This table holds band gaps of 9 crystals of space group R32. None of it is measured. I calculated everything with PBE in CP2K 2026.2. The structures were relaxed beforehand with PBEsol. The mean atomic mass column comes straight from the formula.

| crystal | mean atomic mass (u) | band gap (eV) |
|---|---|---|
| Cr6Ge5P | 59 | 0.0 |
| CaHfFe2O6 | 43 | 0.0 |
| LaFe2PbO6 | 55 | 0.0 |
| ZrGa2PbO6 | 53 | 1.7 |
| Ga3InO6 | 42 | 2.1 |
| BaZrGa2O6 | 46 | 2.6 |
| SrZrGa2O6 | 41 | 3.2 |
| CaZrGa2O6 | 37 | 3.5 |
| ScAlO3 | 24 | 4.4 |

Replacing one element by the next in its group lowers the band gap each time: CaZrGa2O6 3.5 eV, SrZrGa2O6 3.2 eV, BaZrGa2O6 2.6 eV. The band gap and the mean atomic mass tend to move in opposite directions here. ZrGa2PbO6 and CaHfFe2O6 go against this. ZrGa2PbO6 has the larger band gap (1.7 eV against 0.0 eV), yet its mean atomic mass is higher: 53 u against 43 u.